For 13 point defects in crystals that contain silver I computed the defect formation energy, outward shift of the neighbours, density of states near the Fermi level and maximum shift of a host atom with PBEsol in VASP 6.6.1. The table gives the results.

```
crystal	crystal structure	defect	defect formation energy (eV)	mean outward shift of neighbours (Å)	DOS within 0.4 eV of the Fermi level (states/eV per atom)	max. shift of a host atom (Å)
Ag3O4	P2_1/c	O vacancy (site 1 of 2), cell of 27 atoms	0.9	-0.2	0.389	0.31
Ni7Ag	Fm-3m	Ni vacancy (next to 2 Ag and 10 Ni), cell of 31 atoms	1.4	0.0	1.541	0.15
Mg14AgSb	P-6m2	Mg vacancy (next to 10 Mg and 2 Sb), cell of 31 atoms	0.6	0.0	0.422	0.12
AgInTe2	R-3m	Te-on-Ag antisite, cell of 28 atoms	0.3	0.1	0.441	0.12
Ti2Ag2SiGe	Pmn2_1	Ti-on-Ag antisite (next to 2 Ag, 3 Ge, 1 Si and 6 Ti), cell of 24 atoms	-1.1	0.0	0.707	0.08
Al3Cu3AgPt5	P2/m	Cu-on-Al antisite (next to 4 Cu and 8 Pt), cell of 24 atoms	1.7	0.0	0.241	0.07
SrAg2Si2	I4/mmm	Si vacancy, cell of 24 atoms	1.6	0.1	0.352	0.07
Al3Ag	Cmmm	Al-on-Ag antisite, cell of 32 atoms	0.2	0.0	0.361	0.07
Cu3Ag	Cu3Au type	Ag-on-Cu antisite, cell of 32 atoms	0.3	0.1	0.304	0.06
Al5Ag3	Amm2	Al-on-Ag antisite (next to 4 Ag and 8 Al), cell of 32 atoms	0.0	0.0	0.344	0.04
Al6Ag	C2/m	Ag-on-Al antisite (next to 2 Ag and 10 Al), cell of 28 atoms	-0.1	0.0	0.411	0.04
Li2AlAg	F-43m	Al-on-Li antisite (next to 4 Al and 4 Li), cell of 32 atoms	0.0	0.0	0.308	0.03
AlAg	WC type	Al-on-Ag antisite, cell of 36 atoms	0.7	0.0	0.305	0.02
```

As a tendency, I see a larger maximum shift of a host atom in the crystals whose density of states near the Fermi level is higher. The Ti-on-Ag antisite in Ti2Ag2SiGe and the O vacancy in Ag3O4 go against this. The Ti-on-Ag antisite in Ti2Ag2SiGe has the higher density of states near the Fermi level of the two (0.707 states/eV per atom against 0.389 states/eV per atom), but its maximum shift of a host atom of 0.08 Å is smaller than the 0.31 Å of the O vacancy in Ag3O4. The Ni vacancy in Ni7Ag has the highest density of states near the Fermi level in the table (1.541 states/eV per atom), and the Cu-on-Al antisite in Al3Cu3AgPt5 has the lowest density of states near the Fermi level (0.241 states/eV per atom).